Calculated formation energy, density and minimum direct gap for crystals of three elements

We calculated the formation energy, density and minimum direct gap of 9 crystals of three elements with AM05, using SIESTA. The table collects the results.

```
crystal          formation energy (eV/atom)  density (g/cm³)  minimum direct gap (eV)
TiSiC2 (P6_3mc)                       -0.06            3.551                    1.198
Zn2NCl (P3m1)                         -0.41            4.653                    0.219
KMgAs (P6_3mc)                        -0.48            2.312                    0.463
LiBiCl6 (R-3)                         -0.93            3.628                    0.223
K2PbO2 (Immm)                         -1.05            4.556                    0.199
InCuO2 (R-3m)                         -1.06            6.270                    0.602
Y2Al3N5 (R-3m)                        -1.41            5.080                    1.502
RbReO4 (I4_1/a)                       -1.94            4.668                    4.243
LiTaO3 (Cmcm)                         -2.57            5.503                    3.751
```

Crystals with a higher density mostly have a lower formation energy. Zn2NCl and LiBiCl6 go against this. Zn2NCl has the higher density, 4.653 g/cm³ to 3.628 g/cm³, while its formation energy of -0.41 eV/atom is higher than the -0.93 eV/atom of LiBiCl6.